For 17 crystals of three elements, the Young's modulus and Poisson's ratio were calculated with SevenNet-l3i5 using SevenNet 0.13.0, and the results are given below.

```
crystal   structure  Young's modulus (GPa)  Poisson's ratio
MnCoS         P-43m                     66             0.43
NbVW2          C2/m                    155             0.40
InAgS2         R-3m                     33             0.39
Ag2SiSe3     Cmc2_1                     28             0.39
V6NiSi         Pm-3                    152             0.36
CoNiRu2        P2/m                    191             0.36
TaAl10W        P312                    106             0.36
Al3NiPt        P3m1                    133             0.36
NaEuTl2      P4/mmm                     23             0.33
NaTaP2         R-3m                     74             0.32
AlBP2         P-4m2                    154             0.32
Hf5S2N5        C2/m                    183             0.30
WMoSi4         Cmmm                    258             0.30
NaBO2        P2_1/c                     47             0.29
Si16Ge3C         P1                    112             0.28
LiInS2     I4_1/amd                     74             0.24
Ge4TeSe3       Cmmm                     83             0.24
```

In these results, Young's modulus and Poisson's ratio did not appear to be related in any clear way. At 258 GPa, WMoSi4 showed the highest Young's modulus of the table. NaEuTl2 showed the lowest Young's modulus, at 23 GPa. The mean Young's modulus was 173 GPa for the 3 crystals that contain tungsten, and 97 GPa for the rest.